We calculated the energy above the bulk and mean nearest-neighbour distance of 6 sheets that contain platinum with optB88-vdW, using CP2K. The results are collected in the table.

```
crystal             form  energy above the bulk (J/m²)  mean nearest-neighbour distance (Å)
TaPtTe2Se2      2 layers                          0.40                               2.6188
PtSnSe4     single layer                          0.38                               2.5878
PtSe2           3 layers                          0.45                               2.5480
HfPtSe2S2   single layer                          0.44                               2.4939
Zr2PtSnS8   single layer                          0.43                               2.4891
PtSeS           4 layers                          0.57                               2.4747
```

The energy above the bulk was highest for PtSeS (0.57 J/m²) and lowest for PtSnSe4 (0.38 J/m²). The energy above the bulk and the mean nearest-neighbour distance mostly moved in opposite directions: where the energy above the bulk was higher, the mean nearest-neighbour distance was usually smaller. PtSe2 and Zr2PtSnS8 went against the tendency. The energy above the bulk was higher for PtSe2 (0.45 J/m²) than for Zr2PtSnS8 (0.43 J/m²), while the mean nearest-neighbour distance of PtSe2 (2.5480 Å) was larger than that of Zr2PtSnS8 (2.4891 Å). We split the table into the 3 crystals that contain sulfur and the rest. Their mean energies above the bulk were 0.48 J/m² and 0.41 J/m².